**Crystals of space group R32: calculated elastic constant C13, elastic constant C12, elastic constant C44 and Young's modulus**

We calculated elastic constant C13, elastic constant C12, elastic constant C44 and Young's modulus for 14 crystals of space group R32. The method was PET-OMAD-S, and the program was UPET.

| crystal | C13 (GPa) | C12 (GPa) | C44 (GPa) | Young's modulus (GPa) |
|---|---|---|---|---|
| GaInS3 | 52.1 | 75 | 20.4 | 75 |
| AlInS3 | 55.7 | 73 | 31.0 | 95 |
| Ni3Se2 | 65.4 | 110 | 48.2 | 136 |
| Ta3Nb3Al2 | 125.0 | 111 | 71.0 | 151 |
| Ta3Nb3Ge2 | 131.6 | 119 | 83.5 | 187 |
| Zr3Mo3Si2 | 112.3 | 115 | 87.7 | 206 |
| Nb3Al2W3 | 143.7 | 131 | 100.5 | 225 |
| Ta3Al2W3 | 154.4 | 140 | 110.6 | 240 |
| TaW2N3 | 255.4 | 206 | 138.0 | 410 |
| VW2N3 | 253.9 | 214 | 149.1 | 415 |
| Al2W3Mo3 | 162.9 | 144 | 149.7 | 333 |
| Ru11Mo | 193.7 | 194 | 163.7 | 448 |
| TaNb2N3 | 157.9 | 177 | 189.1 | 477 |
| TaV2N3 | 146.6 | 157 | 213.7 | 540 |

Of all entries, TaV2N3 has the highest Young's modulus (540 GPa). GaInS3 has the lowest (75 GPa). Where the elastic constant C44 is higher, the Young's modulus is usually higher too. The tendency does not hold for Al2W3Mo3 and TaW2N3. Al2W3Mo3 has a higher elastic constant C44 (149.7 GPa vs. 138.0 GPa). Its Young's modulus is nonetheless lower (333 GPa vs. 410 GPa). The 4 crystals that contain nitrogen have a mean Young's modulus of 460 GPa. The others average 210 GPa.